## Elastic constant C44 and shear modulus for a set of crystals that contain gallium

The following table gathers 18 crystals that contain gallium, together with their elastic constant C44 and shear modulus as calculated at the PBE+D3(BJ) level in CP2K.

```
crystal       structure  C44 (GPa)  shear modulus (GPa)
Al2GaN3           I-4m2      169.4                114.9
GaIn2N3           I-4m2       88.6                 61.6
GaInO3         P6_3/mmc       88.0                 72.3
GaP         zinc blende       67.3                 52.6
Ga2SbP            P-4m2       49.8                 39.5
Al2GaP3            P3m1       44.4                 50.1
Al2GaInP4           R3m       37.6                 43.7
SrGa3        Cu3Au type       34.7                 30.0
Ca2LiGa         Heusler       32.4                 24.0
GaInAsP             R3m       31.4                 35.8
Al2GaSb2As         P3m1       27.5                 30.1
Al2GaSb3           P3m1       27.3                 30.8
GaInSbP             R3m       25.5                 30.2
GaInSbAs            R3m       22.5                 22.7
AlGaIn2Sb4          R3m       20.9                 23.5
GaIn2Sb3           P3m1       19.6                 22.1
Ga2TeSe           P-3m1       11.2                 19.3
GaInTe2             R3m       11.1                 15.7
```

As a rule, though not without exceptions, the crystals whose shear modulus is higher are also those whose elastic constant C44 is higher. Not every pair follows the trend. Compare Al2GaSb3 and SrGa3: the shear modulus is 30.8 GPa for Al2GaSb3 and 30.0 GPa for SrGa3, while the elastic constant C44 is 27.3 GPa and 34.7 GPa, so here the elastic constant C44 is lower for the crystal whose shear modulus is higher. As for the shear modulus, the two ends of the range are marked by Al2GaN3 with 114.9 GPa and by GaInTe2 with 15.7 GPa.

Calculations of this kind do not show whether all of these crystals can actually be made, and some of them exist only on paper.